# Defect formation energy, outward shift of the neighbours and gap between filled and empty levels in a set of point defects in crystals that contain oxygen

The table below lists defect formation energy, outward shift of the neighbours and gap between filled and empty levels for 17 point defects in crystals that contain oxygen, all calculated with PBE in GPAW.

```
crystal    crystal structure                                                               defect  defect formation energy (eV)  mean outward shift of neighbours (Å)  gap between filled and empty levels (eV)
HfTiO4                P2_1/m                            O vacancy (2-fold site), cell of 23 atoms                          5.47                                -0.162                                      0.30
Na2SeO4                 Fddd                                         Se vacancy, cell of 27 atoms                         10.58                                -0.372                                      1.86
Ca4Al6O13              I-43m                            O vacancy (4-fold site), cell of 45 atoms                          5.80                                 0.132                                      1.45
Si2GeSnO8               Cmmm             O vacancy (next to 1 O, 2 Si and 1 Sn), cell of 23 atoms                          3.55                                -0.222                                      2.31
Hf2GeSnO8               Cmm2                            O vacancy (site 3 of 4), cell of 23 atoms                          4.04                                -0.056                                      1.32
SnO2                P4_2/mnm  Sn vacancy, +3% biaxial strain in the (001) plane, cell of 23 atoms                          6.74                                 0.140                                      0.00
Sr2ZrTiO6               I4/m                                  Ti-on-Sr antisite, cell of 30 atoms                          2.79                                -0.021                                      0.00
CaWO4                 I4_1/a                                         Ca vacancy, cell of 23 atoms                         10.69                                 0.120                                      0.00
NaScO2                  R-3m                                         Na vacancy, cell of 27 atoms                          3.79                                 0.066                                      0.00
GeO2                P4_32_12                                          O vacancy, cell of 23 atoms                          2.86                                -0.280                                      3.34
SiGeO4                    Cc                           Ge vacancy (site 1 of 2), cell of 23 atoms                         11.57                                -0.266                                      0.50
Y2SeO2                 P-3m1                                          Y vacancy, cell of 29 atoms                         10.03                                 0.280                                      0.00
HfO2                       –                                   O vacancy, sheet, cell of 35 atoms                          1.80                                 0.029                                      1.27
MgGeO3                    Cm                            O vacancy (site 3 of 6), cell of 29 atoms                          3.34                                -0.029                                      0.95
ZnCdGe2O6                 R3                           Ge vacancy (site 1 of 2), cell of 39 atoms                          9.59                                 0.349                                      0.00
ZrHfSi2O8              I-4m2                            O vacancy (site 1 of 2), cell of 35 atoms                          5.49                                -0.222                                      2.83
ZrHfGe2O8                I-4                           Ge vacancy (site 2 of 2), cell of 23 atoms                         10.49                                 0.179                                      0.42
```

The largest outward shift of the neighbours in the table belongs to the Ge vacancy in ZnCdGe2O6 at 0.349 Å, and the smallest to the Se vacancy in Na2SeO4 at -0.372 Å. By and large, the gap between filled and empty levels is smaller for crystals whose outward shift of the neighbours is larger. Compare the O vacancy in Ca4Al6O13 with the O vacancy in HfTiO4: the O vacancy in Ca4Al6O13 has the larger outward shift of the neighbours, 0.132 Å against -0.162 Å, while its gap between filled and empty levels of 1.45 eV is larger than the 0.30 eV of the O vacancy in HfTiO4. The Ge vacancy in ZrHfGe2O8 and the Ti-on-Sr antisite in Sr2ZrTiO6 break the pattern as well. The outward shift of the neighbours of the Ge vacancy in ZrHfGe2O8 is larger, at 0.179 Å compared with -0.021 Å, but its gap between filled and empty levels (0.42 eV) is larger than that of the Ti-on-Sr antisite in Sr2ZrTiO6 (0.00 eV). Averaged over the 3 crystals that contain silicon, the outward shift of the neighbours is -0.237 Å, compared with 0.027 Å for the rest. Defect energies are for the neutral state, taking the pure elements as the source and sink of atoms.